## Crystals that contain oxygen and their density, band gap and mean nearest-neighbour distance

The table lists 13 crystals that contain oxygen together with their density, band gap and mean nearest-neighbour distance, as calculated with PBE in CP2K 2026.2. The mean atomic mass is given by the formula of each crystal and is not an output of the calculations.

\begin{tabular}{lrrrrr}
\hline
crystal & structure & density (g/cm³) & mean atomic mass (u) & band gap (eV) & mean nearest-neighbour distance (Å) \\
\hline
Na2CdGeO4 & Pmm2 & 5.0 & 36.88 & 0.0 & 2.138 \\
PtIrO4 & Cmmm & 11.2 & 75.22 & 0.0 & 1.986 \\
HfSiGeSnO8 & Imm2 & 6.7 & 43.83 & 1.5 & 1.887 \\
CsAu3O2 & P-3m1 & 7.1 & 125.97 & 1.8 & 2.362 \\
HfSnO4 & P2\_1/c & 7.9 & 60.20 & 2.2 & 2.087 \\
La3NbO7 & Cmmm & 6.0 & 56.51 & 2.8 & 2.178 \\
Ca2TiSnO6 & R3m & 4.4 & 34.27 & 3.0 & 2.066 \\
CaZr3Pb2O9 & Amm2 & 6.5 & 58.14 & 3.1 & 2.106 \\
LaYTaNbO8 & P2 & 6.6 & 52.47 & 3.5 & 1.994 \\
SrCa3O4 & C2/m & 3.8 & 33.98 & 3.5 & 2.417 \\
TiSiO4 & P2\_1 & 2.1 & 23.32 & 3.6 & 1.691 \\
Sr2ZrSi2O8 & P4bm & 3.8 & 34.66 & 4.0 & 1.825 \\
ScAl3O6 & R3 & 3.9 & 22.19 & 5.1 & 1.899 \\
\hline
\end{tabular}

As a rough rule here, the higher the density, the smaller the band gap. The trend does not hold for HfSnO4 compared with Na2CdGeO4. With 7.9 g/cm³ against 5.0 g/cm³, HfSnO4 has the higher density, but its band gap of 2.2 eV is larger than that of Na2CdGeO4, which is 0.0 eV. Volumes from PBE tend to be a little larger than measured ones, which makes the densities slightly too low. Not every crystal in this list is known to be makeable, and calculations like these cannot tell us. Some exist only on paper.